## Calculated electron affinity, band gap and ionisation energy of films with (001) faces

Calculations with PBE in Quantum ESPRESSO gave the electron affinity, band gap and ionisation energy shown here. The set covers 7 films with (001) faces.

```
crystal	crystal structure	film	electron affinity (eV)	band gap (eV)	ionisation energy (eV)
PbF2(001)	Pnma	11.5 Å	2.1	4.37	6.52
Si(001)	C2/m	4.7 Å, H-capped	3.4	1.84	5.26
ZrTiO4(001)	P2_12_12	11.4 Å	2.1	2.55	4.70
RuP4(001)	P-1	18.8 Å	4.6	0.42	5.07
CdAs(001)	Pbca	12.2 Å	4.1	0.36	4.48
NaF(001)	rock salt	7.0 Å	1.2	5.54	6.78
TiO2(001)	Pnma	13.6 Å	4.1	2.47	6.58
```

A larger band gap usually goes with a smaller electron affinity in this table. Not all pairs follow the trend. RuP4(001) has a larger band gap than CdAs(001) (0.42 eV vs. 0.36 eV). Its electron affinity is larger, though: 4.6 eV vs. 4.1 eV. The band gap is largest for NaF(001) and smallest for CdAs(001). The two values are 5.54 eV and 0.36 eV.